## Table of substitution energy and change in volume per atom for chlorine-doped crystals

The table contains 6 chlorine-doped crystals. For each crystal it shows the substitution energy and change in volume per atom, calculated with PET-OMat-S in UPET 0.3.1.

```
crystal     crystal structure                                                               defect  substitution energy (eV)  change in volume (%)
WB2                  P6_3/mmc                                           Cl-doped, cell of 48 atoms                     5.873                   2.2
RbSn2AsBr2              P-6m2                                           Cl-doped, cell of 24 atoms                    -0.428                  -0.9
ZnS                       R3m                                           Cl-doped, cell of 30 atoms                     0.661                   1.3
CaS                      R-3m  Cl-doped, +1.2% biaxial strain in the (111) plane, cell of 32 atoms                     0.193                  -0.1
YSe                    I4/mmm  Cl-doped, −2.4% biaxial strain in the (001) plane, cell of 32 atoms                     0.923                   0.0
SrHBr                  P4/nmm                                           Cl-doped, cell of 48 atoms                    -0.524                  -0.6
```

The largest change in volume per atom in the table belongs to Cl-doped WB2 (2.2 %), and the smallest to Cl-doped RbSn2AsBr2 (-0.9 %). The table shows a tendency for the change in volume per atom to increase with the substitution energy. Some crystals do not fit this tendency. The tendency does not hold for Cl-doped RbSn2AsBr2 and Cl-doped SrHBr. For Cl-doped RbSn2AsBr2, the substitution energy is -0.428 eV and the change in volume per atom is -0.9 %. For Cl-doped SrHBr, they are -0.524 eV and -0.6 %. So Cl-doped RbSn2AsBr2 has the higher substitution energy but the smaller change in volume per atom.